**Calculated electron affinity, band gap, surface energy and mean nearest-neighbour distance of films that contain gallium**

This section treats 8 films that contain gallium. The table gives their electron affinity, band gap, surface energy and mean nearest-neighbour distance, each computed with PBEsol in the unnamed code.

```
crystal           crystal structure    film  electron affinity (eV)  band gap (eV)  surface energy (J/m²)  mean nearest-neighbour distance (Å)
TaGaO4(001)                    P2/c   5.0 Å                   4.173            2.9                   1.31                                 1.86
GaN(11-20)                 wurtzite   8.0 Å                   4.172            1.7                   1.88                                 1.89
YGaO3(001)                     C2/m  18.1 Å                   5.023            1.7                   1.56                                 1.93
Ga2InAs3(100)                  Imm2   4.1 Å                   3.657            1.5                   0.51                                 2.43
ScGa2InN4(11-20)               P3m1   8.4 Å                   3.615            1.3                   1.40                                 1.96
GaInS3(11-20)                   R3c   9.5 Å                   5.388            1.1                   0.44                                 2.32
AlGa2Sb3(110)                C222_1  11.6 Å                   4.076            0.5                   0.82                                 2.67
AlGaBi2(11-20)                 P3m1  11.2 Å                   3.965            0.4                   0.38                                 2.72
```

- The band gap spans a range from 0.4 eV for AlGaBi2(11-20) to 2.9 eV for TaGaO4(001).
- The band gap and the mean nearest-neighbour distance largely run against each other: where the band gap is larger, the mean nearest-neighbour distance is usually smaller.
- One exception concerns Ga2InAs3(100) and ScGa2InN4(11-20): Ga2InAs3(100) has the larger band gap, 1.5 eV compared with 1.3 eV, but its mean nearest-neighbour distance, 2.43 Å, is larger than the 1.96 Å of ScGa2InN4(11-20).